Calculated bulk modulus, transverse speed of sound and volume per atom for crystals of three elements

This table lists the bulk modulus, transverse speed of sound and volume per atom of 14 crystals of three elements, calculated with PET-OMat-S+D3(BJ) in UPET 0.3.1.

| crystal | bulk modulus (GPa) | transverse speed of sound (km/s) | volume per atom (Å³) |
|---|---|---|---|
| NbRuP (half-Heusler) | 209.6 | 3.095 | 16.3 |
| GeSnO4 (Cmmm) | 196.9 | 3.829 | 11.0 |
| NbRuAs (half-Heusler) | 185.9 | 2.733 | 17.3 |
| TiWO5 (C2) | 130.7 | 3.451 | 11.4 |
| Al2PN (R3m) | 116.5 | 4.678 | 14.8 |
| CrAsO4 (Cmcm) | 106.2 | 3.742 | 11.5 |
| Al5InP6 (C222) | 83.4 | 3.917 | 21.0 |
| Y2ZnS4 (spinel) | 71.1 | 2.690 | 23.1 |
| ZnHgSe2 (Cm) | 53.4 | 1.625 | 25.9 |
| Zn4Te3Se (P3m1) | 51.4 | 1.977 | 26.8 |
| Hg4Te3Se (P3m1) | 40.2 | 1.244 | 33.8 |
| Sb4Te3S3 (C2/m) | 31.8 | 1.784 | 28.3 |
| Na4SeS5 (Cm) | 30.4 | 2.164 | 20.6 |
| K4SeS (P4/mmm) | 20.4 | 1.972 | 34.8 |

Values of the bulk modulus lie between 20.4 GPa, for K4SeS, and 209.6 GPa, for NbRuP. In general, a higher bulk modulus is accompanied by a smaller volume per atom, with some exceptions. NbRuP and TiWO5 run against the tendency: with a bulk modulus of 209.6 GPa against 130.7 GPa, NbRuP has the higher bulk modulus, whereas its volume per atom, 16.3 Å³ against 11.4 Å³, is larger. Separating the 5 crystals that contain selenium from the others gives mean values of the bulk modulus of 39.2 GPa and 125.8 GPa, respectively.